**Calculated ionisation energy, electron affinity and minimum direct gap for films with (11-20) faces that contain arsenic**

The following table gathers the ionisation energy, electron affinity and minimum direct gap of 13 films with (11-20) faces that contain arsenic. All values come from calculations with r2SCAN, carried out in VASP. The crystal structures used here had been relaxed beforehand with PBEsol.

```
crystal	crystal structure	film	ionisation energy (eV)	electron affinity (eV)	minimum direct gap (eV)
Ga2AsN(11-20)	R3m	7.2 Å	5.1	4.35	0.79
Al5As2P3(11-20)	R3m	7.9 Å	5.9	4.31	1.77
Al2AsP(11-20)	R3m	7.9 Å	5.8	4.29	1.85
InBAsP(11-20)	P3m1	7.4 Å	5.0	4.08	1.31
Ga3AsP2(11-20)	P3m1	7.8 Å	5.4	4.08	1.80
Ga2AsP(11-20)	R3m	7.8 Å	5.4	4.04	1.93
AlAs(11-20)	wurtzite	10.0 Å	5.7	3.83	2.05
Al3In2AsP4(11-20)	R3m	4.0 Å	6.0	3.63	2.49
AlInAsP(11-20)	R3m	4.1 Å	5.8	3.61	2.34
CaZn2SbAs(11-20)	P3m1	8.5 Å	4.3	3.20	1.07
CaAlAs(11-20)	P3m1	4.0 Å	3.8	3.07	0.92
SrZn2SbAs(11-20)	P3m1	8.7 Å	4.0	2.90	1.08
K4ZnAs2(11-20)	R-3m	5.7 Å	2.1	1.30	0.78
```

The table suggests that the ionisation energy generally follows the minimum direct gap: crystals whose minimum direct gap is larger mostly have an ionisation energy that is higher too. Looking closely, Ga2AsP(11-20) and Al5As2P3(11-20) do not fit the pattern. The minimum direct gap is 1.93 eV for Ga2AsP(11-20) and 1.77 eV for Al5As2P3(11-20), while the ionisation energy is 5.4 eV for Ga2AsP(11-20) and 5.9 eV for Al5As2P3(11-20), so the ionisation energy of Ga2AsP(11-20) is lower. The crystals SrZn2SbAs(11-20) and Ga2AsN(11-20) also go against the tendency. With 1.08 eV against 0.79 eV, SrZn2SbAs(11-20) has the larger minimum direct gap of the two, but its ionisation energy (4.0 eV) is lower than the 5.1 eV of Ga2AsN(11-20). For the 7 crystals that contain phosphorus, the mean minimum direct gap is 1.93 eV, and for all the others it is 1.11 eV. In the table, Al3In2AsP4(11-20) has the largest minimum direct gap and K4ZnAs2(11-20) the smallest, with values of 2.49 eV and 0.78 eV respectively.